Here we look at 9 nitrogen vacancies. For each one, the table gives the maximum shift of a host atom, defect formation energy and outward shift of the neighbours, calculated with PBEsol using VASP.

| crystal | crystal structure | defect | max. shift of a host atom (Å) | defect formation energy (eV) | mean outward shift of neighbours (Å) |
|---|---|---|---|---|---|
| Mg4Si3SnN8 | P-4 | N vacancy (next to 1 Si), cell of 31 atoms | 0.299 | 3.521 | 0.09 |
| Sc3Al2N5 | R-3m | N vacancy (site 1 of 3), cell of 39 atoms | 0.078 | 3.443 | 0.06 |
| Sc3GaInN5 | Cm | N vacancy (next to 1 Ga and 5 Sc), cell of 29 atoms | 0.135 | 3.536 | 0.06 |
| ZrTi2N3 | P-3m1 | N vacancy (next to 3 Ti and 3 Zr), cell of 23 atoms | 0.078 | 3.201 | 0.05 |
| YInN2 | P4/mmm | N vacancy (next to 4 In and 2 Y), cell of 31 atoms | 0.084 | 1.313 | 0.05 |
| ScGaInN3 | P3m1 | N vacancy (next to 3 In and 3 Sc), cell of 23 atoms | 0.072 | 2.782 | 0.00 |
| TaNbN2 | Pmma | N vacancy (next to 4 Nb and 2 Ta), cell of 31 atoms | 0.037 | 3.092 | 0.00 |
| WMo3N4 | P-6m2 | N vacancy (next to 3 Mo and 3 W), cell of 31 atoms | 0.027 | 1.887 | -0.01 |
| Zr3Ge3N8 | R3 | N vacancy (next to 1 Ge), cell of 27 atoms | 0.214 | 2.208 | -0.17 |

The largest outward shift of the neighbours belongs to the N vacancy in Mg4Si3SnN8 (0.09 Å), and the smallest to the N vacancy in Zr3Ge3N8 (-0.17 Å). Crystals with a higher defect formation energy mostly have a larger outward shift of the neighbours as well. Here is one case that does not fit: the defect formation energy is 2.782 eV for the N vacancy in ScGaInN3 and 1.313 eV for the N vacancy in YInN2, while the outward shift of the neighbours is 0.00 Å for the N vacancy in ScGaInN3 and 0.05 Å for the N vacancy in YInN2, so the N vacancy in ScGaInN3 has the smaller outward shift of the neighbours of the two.